This section reports calculated band gap and mean nearest-neighbour distance for 7 crystals that contain strontium. All values come from r2SCAN+rVV10 calculations carried out in VASP 6.6.1.

| crystal | structure | band gap (eV) | mean nearest-neighbour distance (Å) |
|---|---|---|---|
| SrO | rock salt | 3.7 | 2.58 |
| SrRh2P2 | I4/mmm | 0.0 | 2.53 |
| SrAlSiH | P3m1 | 0.9 | 2.11 |
| SrAl2PbO6 | P4/mmm | 0.0 | 2.02 |
| Sr2HfTaO6 | P4/mmm | 0.0 | 2.19 |
| SrTi2PbO6 | P4/mmm | 2.3 | 2.12 |
| SrSnS3 | P6_3mc | 0.4 | 2.64 |

Within this set, knowing the band gap of a crystal says little about its mean nearest-neighbour distance.